Scope: 14 point defects in crystals that contain mercury. Quantities: distance to the site's neighbours and change in volume per atom. Method: PET-OMat-S, run in UPET 0.3.1.

| crystal | crystal structure | defect | mean distance to neighbours (Å) | change in volume (%) |
|---|---|---|---|---|
| Cd3Hg2Te3Se2 | R3m | 11.1% P | 2.51 | −2.265 |
| Cd3Hg3Se4S2 | P3m1 | 8.33% Sb | 2.75 | 1.117 |
| Zn3HgSeS3 | P3m1 | Ga-doped, cell of 32 atoms | 2.43 | −1.579 |
| ZnHgS2 | P3m1 | Cd-doped, cell of 36 atoms | 2.58 | 1.421 |
| CdHgSeS | R3m | 25% Cu | 2.40 | −4.875 |
| HgZnTe2 | P3m1 | 25% Ga | 2.80 | 2.164 |
| Hg4SeS3 | P-43m | P-doped, cell of 32 atoms | 2.48 | 0.016 |
| Cu2HgSiTe4 | I-42m | Sb-doped, cell of 32 atoms | 3.02 | 1.459 |
| Cd4Hg2Se3S3 | P3m1 | 25% Ga | 2.50 | −0.941 |
| ZnCd2HgS4 | P3m1 | Al-doped, cell of 32 atoms | 2.31 | −1.493 |
| Cd2HgSeS2 | P3m1 | In-doped, cell of 24 atoms | 2.59 | 0.596 |
| Hg2SeS | P3m1 | P-doped, cell of 36 atoms | 2.48 | −0.752 |
| Li4HgP2 | R-3m | Zn-doped, cell of 28 atoms | 2.58 | −1.441 |
| Hg2PI | R3m | 14.3% Se | 2.82 | 2.060 |

The distance to the site's neighbours ranges from 2.31 Å for Al-doped ZnCd2HgS4 to 3.02 Å for Sb-doped Cu2HgSiTe4. Crystals with a larger distance to the site's neighbours mostly have a larger change in volume per atom as well.

The tendency does not hold for Zn-doped Li4HgP2 and P-doped Hg4SeS3. Although Zn-doped Li4HgP2 has the larger distance to the site's neighbours, 2.58 Å against 2.48 Å, its change in volume per atom of −1.441 % is smaller than the 0.016 % of P-doped Hg4SeS3. Another deviation occurs between Cd3Hg2Te3Se2 with 11.1% P and P-doped Hg2SeS. The distance to the site's neighbours is larger for Cd3Hg2Te3Se2 with 11.1% P (2.51 Å) than for P-doped Hg2SeS (2.48 Å), whereas the change in volume per atom is smaller for Cd3Hg2Te3Se2 with 11.1% P (−2.265 %) than for P-doped Hg2SeS (−0.752 %). Mean distance to the site's neighbours: 2.50 Å for the 9 crystals that contain sulfur, 2.75 Å for the rest.